# Calculated band gap, surface energy and ionisation energy of films with (110) faces

Calculations with r2SCAN, run in VASP, supply the band gap, surface energy and ionisation energy of the 11 films with (110) faces in the table.

```
crystal        crystal structure    film  band gap (eV)  surface energy (J/m²)  ionisation energy (eV)
ScAlN2(110)               P4/mmm   6.4 Å          1.681                  1.150                     3.7
CuI(110)             zinc blende  19.0 Å          1.875                  0.139                     4.8
CuP2(110)                 P2_1/c   3.5 Å          0.412                  0.846                     5.0
GaAs(110)            zinc blende  12.1 Å          1.188                  0.721                     5.2
BAs(110)             zinc blende   8.5 Å          0.701                  1.603                     5.4
CdO(110)             zinc blende  10.8 Å          0.662                  0.908                     5.8
Al2AsP(110)               Pmn2_1   3.4 Å          3.045                  0.655                     6.0
ZnS(110)             zinc blende  11.4 Å          2.932                  0.547                     6.3
Cs2SnCl6(110)              Fm-3m   7.3 Å          3.491                  0.117                     7.5
GeO2(110)                 rutile  12.5 Å          2.231                  1.179                     8.3
SiGeO4(110)               C222_1  15.0 Å          4.984                  1.142                     8.6
```

The table shows a tendency for the band gap to increase along with the ionisation energy. CdO(110) and CuI(110) run against this trend: CdO(110) has the higher ionisation energy (5.8 eV against 4.8 eV), yet its band gap is smaller, 0.662 eV against 1.875 eV. Of all entries, SiGeO4(110) shows the highest ionisation energy (8.6 eV), while ScAlN2(110) shows the lowest (3.7 eV).